**Crystals of space group I-4m2 with their calculated minimum direct gap and maximum zone-centre phonon frequency without LO shift**

Listed are 9 crystals of space group I-4m2 and their minimum direct gap and maximum zone-centre phonon frequency without LO shift. The calculations used r2SCAN+D3(BJ)-ATM and were carried out in the unnamed code.

| crystal | minimum direct gap (eV) | max. phonon at Γ, no LO shift (cm⁻¹) |
|---|---|---|
| Zn2CdTe3 | 1.53 | 187 |
| HfTiSi2S8 | 1.27 | 611 |
| ZrTiO4 | 2.94 | 668 |
| TiGeO4 | 3.07 | 767 |
| TiSnO4 | 3.15 | 787 |
| TiSiO4 | 2.83 | 815 |
| SiGeSn2O8 | 2.59 | 976 |
| Zr2SiGeO8 | 5.49 | 980 |
| LuTaSi2O8 | 4.13 | 1078 |

Zr2SiGeO8 has the largest minimum direct gap in the table, 5.49 eV. The smallest minimum direct gap belongs to HfTiSi2S8, at 1.27 eV. Where the minimum direct gap is larger, the maximum zone-centre phonon frequency without LO shift is mostly higher too. TiGeO4 and SiGeSn2O8 go against this. Although TiGeO4 has the larger minimum direct gap of the two (3.07 eV and 2.59 eV), its maximum zone-centre phonon frequency without LO shift of 767 cm⁻¹ is lower than the 976 cm⁻¹ of SiGeSn2O8.